This table contains calculated values of the outward shift of the neighbours and maximum shift of a host atom for 14 point defects in crystals that contain tin. The calculations were made with GFN1-xTB in tblite.

| crystal | crystal structure | defect | mean outward shift of neighbours (Å) | max. shift of a host atom (Å) |
|---|---|---|---|---|
| Si11Ge2Sn3 | R3m | Sn-on-Si antisite (site 11 of 11), cell of 48 atoms | 0.19 | 0.20 |
| Si5Ge6Sn | P3m1 | Sn-on-Ge antisite (site 6 of 6), cell of 36 atoms | 0.15 | 0.16 |
| Si3GeSn2 | P3m1 | Sn-on-Ge antisite, cell of 24 atoms | 0.13 | 0.19 |
| SiGe4Sn | P3m1 | Ge-on-Si antisite, cell of 24 atoms | 0.03 | 0.03 |
| Si2Ge5Sn | P3m1 | Si-on-Ge antisite (site 5 of 5), cell of 32 atoms | -0.04 | 0.08 |
| Si5GeSn2 | Cmm2 | Ge-on-Sn antisite, cell of 32 atoms | -0.14 | 0.36 |
| GeSn3 | P2/m | Ge-on-Sn antisite (next to 2 Ge and 2 Sn), cell of 32 atoms | -0.14 | 0.16 |
| Si3Ge3Sn2 | Cm | Ge-on-Sn antisite (next to 2 Ge, 1 Si and 1 Sn), cell of 32 atoms | -0.15 | 0.19 |
| Si5Ge4Sn3 | P3m1 | Ge-on-Sn antisite (site 3 of 3), cell of 36 atoms | -0.16 | 0.16 |
| GeSn | P-3m1 | Sn vacancy (next to 4 Ge), cell of 31 atoms | -0.27 | 0.48 |
| Si2GeSn | Pmm2 | Si vacancy (next to 2 Ge and 2 Si), +1.5% biaxial strain in the (001) plane, cell of 31 atoms | -0.40 | 0.48 |
| Si10SnC | Cm | Si vacancy (site 7 of 10), cell of 23 atoms | -0.41 | 1.07 |
| Ge2Sn | P-3m1 | Ge vacancy (next to 3 Ge and 1 Sn), cell of 23 atoms | -0.49 | 1.57 |
| Si3Ge4Sn3 | R3m | Si vacancy (next to 1 Ge and 3 Si), cell of 29 atoms | -0.56 | 2.14 |

A maximum shift of a host atom of 2.14 Å is calculated for the Si vacancy in Si3Ge4Sn3, the largest value in the table. The smallest, 0.03 Å, belongs to the Ge-on-Si antisite in SiGe4Sn. The outward shift of the neighbours mostly decreases as the maximum shift of a host atom increases. An exception is the Sn-on-Si antisite in Si11Ge2Sn3: its maximum shift of a host atom is larger than that of the Si-on-Ge antisite in Si2Ge5Sn (0.20 Å against 0.08 Å), yet its outward shift of the neighbours is larger (0.19 Å against -0.04 Å).